Point defects in crystals that contain cadmium and their calculated maximum gap near the Fermi level, distance to the site's neighbours, change in volume per atom and substitution energy

Gathered in the table are 13 point defects in crystals that contain cadmium, together with their maximum gap near the Fermi level, distance to the site's neighbours, change in volume per atom and substitution energy as calculated with VASP 6.6.1 using LDA.

\begin{tabular}{lrrrrrr}
\hline
crystal & crystal structure & defect & max. gap near the Fermi level (eV) & mean distance to neighbours (Å) & change in volume (\%) & substitution energy (eV) \\
\hline
MgZnCd2O4 & P3m1 & Al-doped, cell of 32 atoms & 0.2 & 1.789 & -2.45 & -4.9 \\
MgZn4CdO6 & P3m1 & N-doped, cell of 36 atoms & 0.5 & 1.937 & 0.00 & 4.9 \\
MgZn2CdO4 & Pmm2 & In-doped, −3\% biaxial strain in the (100) plane, cell of 32 atoms & 0.7 & 2.061 & 0.41 & -0.6 \\
ZnCdSn2O6 & R3 & Cu-doped, cell of 40 atoms & 0.4 & 2.160 & -1.58 & 2.2 \\
ZnCd3S4 & P-43m & Cu-doped, cell of 32 atoms & 1.0 & 2.261 & -2.41 & 1.3 \\
Al2CdS4 & I-4 & Ga-doped, cell of 35 atoms & 2.8 & 2.267 & 0.02 & 1.0 \\
ZnCdTe2 & P-4m2 & B-doped, cell of 32 atoms & 0.7 & 2.344 & -1.63 & 3.4 \\
MgZnCd4Se6 & Pm & Te-doped, cell of 24 atoms & 0.6 & 2.728 & 1.72 & 0.5 \\
CdSe & zinc blende & Te-doped, cell of 32 atoms & 0.4 & 2.748 & 1.21 & 0.4 \\
CdTe & zinc blende & Hg-doped, cell of 32 atoms & 0.5 & 2.793 & 0.09 & 0.5 \\
ZnCdSeS & R3m & I-doped, cell of 28 atoms & 1.1 & 2.825 & 3.70 & 1.2 \\
BaCdAsF & P4/nmm & In-doped, cell of 32 atoms & 0.5 & 2.953 & 0.76 & 0.8 \\
Mg5CdTe6 & C2 & Sb-doped, cell of 36 atoms & 0.4 & 3.021 & 1.26 & 2.1 \\
\hline
\end{tabular}

At one end of the range of distances to the site's neighbours stands Sb-doped Mg5CdTe6 with 3.021 Å, at the other Al-doped MgZnCd2O4 with 1.789 Å. Taken together, the entries show the distance to the site's neighbours growing with the change in volume per atom in most cases, so that a larger change in volume per atom mostly goes with a larger distance to the site's neighbours. A counterexample is provided by In-doped MgZn2CdO4, whose change in volume per atom is larger than that of B-doped ZnCdTe2 (0.41 % against -1.63 %) while its distance to the site's neighbours is smaller (2.061 Å against 2.344 Å). Averaged over the 4 crystals that contain oxygen, the distance to the site's neighbours is 1.987 Å, while the other crystals average 2.660 Å.

Throughout, the defects are taken to be neutral, and their energies are referred to the pure elements with which atoms are exchanged.